Table of distance to the site's neighbours and change in volume per atom for point defects in crystals that contain bismuth

The table lists distance to the site's neighbours and change in volume per atom for 11 point defects in crystals that contain bismuth. All values were calculated at the PET-OMat-S level with UPET 0.3.1.

| crystal | crystal structure | defect | mean distance to neighbours (Å) | change in volume (%) |
|---|---|---|---|---|
| BiVO4 | I4_1/a | Nb-doped, cell of 24 atoms | 1.891 | 1.695 |
| GaBi | zinc blende | Hg-doped, cell of 32 atoms | 2.907 | 0.682 |
| NaYBi | I4/mmm | 25% Mg | 3.271 | 0.600 |
| NbBiO4 | Pnna | N-doped, cell of 48 atoms | 1.859 | 0.165 |
| InBi | zinc blende | Hg-doped, cell of 32 atoms | 2.930 | −0.346 |
| Th5Bi3 | P6_3/mcm | 16.7% Sn | 3.453 | −0.420 |
| RbBi2 | cubic Laves | 25% K | 4.030 | −0.438 |
| Rh3Bi2S2 | C2/m | 25% Sn | 2.861 | −1.227 |
| LuBi | rock salt | 6.25% Si | 2.900 | −1.470 |
| Li4CuAgBi2 | R3m | 12.5% Sn | 3.006 | −1.542 |
| ScBiO3 | R3c | Ti-doped, cell of 30 atoms | 2.033 | −1.605 |

The largest change in volume per atom in the table belongs to Nb-doped BiVO4, at 1.695 %. The smallest belongs to Ti-doped ScBiO3, at −1.605 %. In these crystals, change in volume per atom and distance to the site's neighbours do not appear to be related in any clear way.